### Density, minimum direct gap, formation energy and lattice parameter a in crystals of space group P4/nmm

For 8 crystals of space group P4/nmm I give here the density, minimum direct gap, formation energy and lattice parameter a. The values come from my own calculations with PBE+D3(BJ), run in Quantum ESPRESSO. I cannot tell from these calculations whether every one of these crystals can be made. Some are known only on paper.

| crystal | density (g/cm³) | minimum direct gap (eV) | formation energy (eV/atom) | a (Å) |
|---|---|---|---|---|
| CaBiS2F | 5.2 | 0.8 | -1.89 | 3.923 |
| SrBiS2F | 5.6 | 0.9 | -1.92 | 4.022 |
| BaBiS2F | 5.8 | 0.9 | -1.88 | 4.138 |
| CaCdF4 | 4.3 | 2.9 | -2.87 | 4.322 |
| BiClO | 7.7 | 3.0 | -1.39 | 3.906 |
| BaSnF4 | 5.2 | 3.6 | -3.14 | 4.404 |
| CaPbF4 | 5.6 | 4.2 | -2.99 | 4.446 |
| SrCaF4 | 3.5 | 5.6 | -3.70 | 4.569 |

- On the whole, the formation energy is lower where the lattice parameter a is larger.
- BaBiS2F has a larger lattice parameter a than CaBiS2F (4.138 Å against 3.923 Å), yet its formation energy is higher: -1.88 eV/atom against -1.89 eV/atom.
- The formation energy changes direction along the series CaBiS2F -1.89 eV/atom, SrBiS2F -1.92 eV/atom, BaBiS2F -1.88 eV/atom, in which only one element moves down its group.
- No crystal here exceeds the formation energy of BiClO, which is -1.39 eV/atom, and none falls below that of SrCaF4, which is -3.70 eV/atom.
- Among the crystals that contain bismuth, 4 in all, the formation energy averages -1.77 eV/atom. The remaining crystals average -3.18 eV/atom.